Below are the minimum direct gap and volume per atom of 10 crystals that contain phosphorus. All values come from rSCAN calculations run in GPAW 26.7.0.

| crystal | structure | minimum direct gap (eV) | volume per atom (Å³) |
|---|---|---|---|
| InP | wurtzite | 1.079 | 25.632 |
| HfRhP | half-Heusler | 1.211 | 17.450 |
| LiZnP | half-Heusler | 2.148 | 15.463 |
| Al2GaP3 | P3m1 | 2.538 | 20.501 |
| Al2Ga2AsP3 | Pm | 1.733 | 21.079 |
| GaP | wurtzite | 1.724 | 20.541 |
| Al4Sb2AsP | P3m1 | 0.762 | 25.358 |
| Al4AsP3 | Amm2 | 1.779 | 21.061 |
| YAlP2 | P3m1 | 1.934 | 25.543 |
| GaBPN | P3m1 | 0.733 | 11.904 |

The minimum direct gap is largest for Al2GaP3 (2.538 eV) and smallest for GaBPN (0.733 eV). Sorting the crystals by volume per atom reveals no clear pattern in the minimum direct gap. At nearly equal volume per atom, 25.632 Å³ for InP and 25.543 Å³ for YAlP2, the two crystals differ clearly in minimum direct gap, with 1.079 eV and 1.934 eV.